# Calculated elastic constant C12, volume per atom and Young's modulus for crystals that contain phosphorus

We consider 16 crystals that contain phosphorus. Their elastic constant C12, volume per atom and Young's modulus were calculated with UPET at the PET-OMat-S level and are listed below.

```
crystal             C12 (GPa)  volume per atom (Å³)  Young's modulus (GPa)
Cd2PCl (P3m1)           36.19                 29.48                   26.6
GaInSbP (R3m)           32.30                 28.30                   73.4
Ca2SnPCl3 (P4/mmm)      12.96                 27.34                   47.9
AlGa4Sb3P2 (R3m)        33.45                 26.37                   78.7
Ga7Sb4P3 (R3m)          32.12                 25.98                   79.3
GaIn2P3 (I-4m2)         24.45                 24.49                   89.7
Ga7As5P2 (R3m)          36.56                 22.95                  100.1
Ga5AsP4 (R3m)           41.41                 21.43                  116.1
Ga2BAsP2 (I-4m2)        36.06                 18.29                  135.8
Hf5P4C (I4/m)           78.64                 16.95                  210.9
InB2AsP2 (P3m1)         30.80                 16.49                  130.2
MgVP2 (P6_3/mmc)        67.22                 16.11                  107.8
AlGa2PN2 (P3m1)         64.44                 14.31                  167.9
W3P2C (R32)            175.67                 13.31                  363.5
Ni3Ag2P (R-3m)         103.90                 13.12                  146.3
MnCrP (P4/nmm)         156.90                 11.82                  192.1
```

W3P2C shows the highest Young's modulus in the table (363.5 GPa), while the lowest belongs to Cd2PCl (26.6 GPa). As the Young's modulus increases, the volume per atom mostly decreases. Compare Ga2BAsP2 with MgVP2. The Young's modulus is higher for Ga2BAsP2 (135.8 GPa, against 107.8 GPa), while the volume per atom of Ga2BAsP2 is larger (18.29 Å³, against 16.11 Å³). The tendency is also not followed by Hf5P4C and Ni3Ag2P. In this pair it is Hf5P4C that has the higher Young's modulus, at 210.9 GPa compared with 146.3 GPa for Ni3Ag2P. Its volume per atom, however, is larger, amounting to 16.95 Å³ as against 13.12 Å³.